# Films with (110) faces: net spin moment per atom and density of states near the Fermi level

Table of net spin moment per atom and density of states near the Fermi level for 15 films with (110) faces. The calculations were done in VASP with PBEsol. Before these calculations, all structures had been relaxed with PBE.

```
crystal         crystal structure                     film  net moment per atom (μB)  DOS within 0.2 eV of the Fermi level (states/eV per atom)
TiNb(110)                       –   9 Å, Ti at the surface                      0.42                                                      1.811
Ni2AuIr(110)                 Pmmm                    8.7 Å                      0.33                                                      1.525
CoAu(110)                  P4/mmm                    9.8 Å                      0.91                                                      1.478
FeRu(110)               CsCl type                   10.5 Å                      1.54                                                      1.463
Nb3Fe2(110)                     –  12 Å, Fe at the surface                      0.92                                                      1.458
ZrCrRu2(110)               P4/mmm                    8.9 Å                      0.47                                                      1.306
Ti2AlHg(110)                    –   8 Å, Hg at the surface                      0.05                                                      1.191
AlFe3(110)                      –   8 Å, Fe at the surface                      1.67                                                      1.016
Al2CoRh(110)               P4/mmm                    4.2 Å                      0.19                                                      0.949
Fe3Si(110)                  Fm-3m                    7.9 Å                      1.48                                                      0.936
FeRh(110)               CsCl type                   12.8 Å                      2.13                                                      0.921
MnAl2Ni(110)               P4/mmm                    4.0 Å                      0.81                                                      0.809
Li3Al2Fe3(110)                  –   8 Å, Li at the surface                      0.75                                                      0.770
V3Al2Fe5(110)                   –  10 Å, Al at the surface                      0.18                                                      0.622
MnAl2Cu(110)               P4/mmm                    8.0 Å                      0.67                                                      0.576
```

Net spin moment per atom and density of states near the Fermi level look unrelated in this set, at least as far as we can tell from the table. The 7 crystals that contain iron have a mean net spin moment per atom of 1.24 μB. For the others the mean is 0.48 μB.